Calculated minimum optical phonon frequency and volume per atom of crystals that contain arsenic

For 12 crystals that contain arsenic we ran LDA calculations in GPAW. The table shows the resulting minimum optical phonon frequency and volume per atom.

| crystal | min. optical phonon at Γ (cm⁻¹) | volume per atom (Å³) |
|---|---|---|
| AlIn2SbAs2 (Imm2) | 46 | 27.418 |
| In3As2P (C2) | 54 | 26.304 |
| In2AsP (Pmn2_1) | 49 | 25.834 |
| NaSnAs (P6_3mc) | 35 | 25.789 |
| GaIn2As3 (I-4m2) | 50 | 25.517 |
| Al2SbAs (P-4m2) | 76 | 25.255 |
| AlGa2As2P (Imm2) | 77 | 21.556 |
| Ga3As2P (I-4m2) | 72 | 21.547 |
| Al2InBAs4 (Pm) | 59 | 20.900 |
| ZrRhAs (half-Heusler) | 199 | 17.955 |
| GaB2SbAs2 (I-4m2) | 87 | 17.488 |
| TaAs (WC type) | 252 | 16.695 |

Among these crystals, AlIn2SbAs2 has the largest volume per atom (27.418 Å³) and TaAs the smallest (16.695 Å³). If you compare pairs of crystals, the one with the higher minimum optical phonon frequency mostly has the smaller volume per atom. Not every pair follows this. For In3As2P the minimum optical phonon frequency is 54 cm⁻¹ and the volume per atom is 26.304 Å³. For NaSnAs they are 35 cm⁻¹ and 25.789 Å³. So the higher minimum optical phonon frequency here comes with the larger volume per atom. The 5 crystals that contain indium have a mean volume per atom of 25.195 Å³. For the others the mean is 20.898 Å³.